**Band gap, effective electron mass and formation energy for crystals that contain beryllium**

The table lists 12 crystals that contain beryllium with their band gap, effective electron mass and formation energy, calculated with PBEsol in Quantum ESPRESSO. Unlike the other columns, the mean atomic mass is fixed by the formula. Band gaps from PBEsol are, as a rule, smaller than the measured gaps.

<table>
<tr><th>crystal</th><th>mean atomic mass (u)</th><th>band gap (eV)</th><th>electron mass (mₑ)</th><th>formation energy (eV/atom)</th></tr>
<tr><td>Zn4BeCdHg2Te4Se4 (Fmm2)</td><td>100.7</td><td>0.34</td><td>0.05</td><td>-0.395</td></tr>
<tr><td>Be2Cd4Te5Se (Pmm2)</td><td>98.7</td><td>0.92</td><td>0.12</td><td>-0.346</td></tr>
<tr><td>BeAg2GeS4 (I-4)</td><td>53.2</td><td>1.34</td><td>0.20</td><td>-0.461</td></tr>
<tr><td>CaBeSeS (P3m1)</td><td>40.0</td><td>1.64</td><td>0.29</td><td>-1.062</td></tr>
<tr><td>Zn3Be2O5 (Imm2)</td><td>29.4</td><td>1.79</td><td>0.31</td><td>-1.932</td></tr>
<tr><td>Be4CdS5 (R3m)</td><td>30.9</td><td>1.83</td><td>0.59</td><td>-0.927</td></tr>
<tr><td>Be4CdSe2S3 (R3m)</td><td>40.3</td><td>2.04</td><td>0.42</td><td>-0.813</td></tr>
<tr><td>ZnBe6CdO8 (Imm2)</td><td>22.5</td><td>2.80</td><td>0.45</td><td>-2.235</td></tr>
<tr><td>BeSiN2 (I-42d)</td><td>16.3</td><td>3.42</td><td>0.35</td><td>-1.370</td></tr>
<tr><td>Na2BeSiO4 (Pc)</td><td>18.4</td><td>4.54</td><td>0.47</td><td>-2.516</td></tr>
<tr><td>BeF2 (P6_222)</td><td>15.7</td><td>8.13</td><td>0.67</td><td>-3.258</td></tr>
<tr><td>BeF2 (P3_121)</td><td>15.7</td><td>8.33</td><td>0.66</td><td>-3.262</td></tr>
</table>

- BeF2 (P6_222) has the largest effective electron mass (0.67 mₑ) and Zn4BeCdHg2Te4Se4 the smallest effective electron mass (0.05 mₑ).
- Where the effective electron mass is larger, the band gap is mostly larger too.
- Be4CdS5 and BeSiN2 run against this. Be4CdS5 has the larger effective electron mass (0.59 mₑ against 0.35 mₑ), but its band gap, 1.83 eV, is smaller than the 3.42 eV of BeSiN2.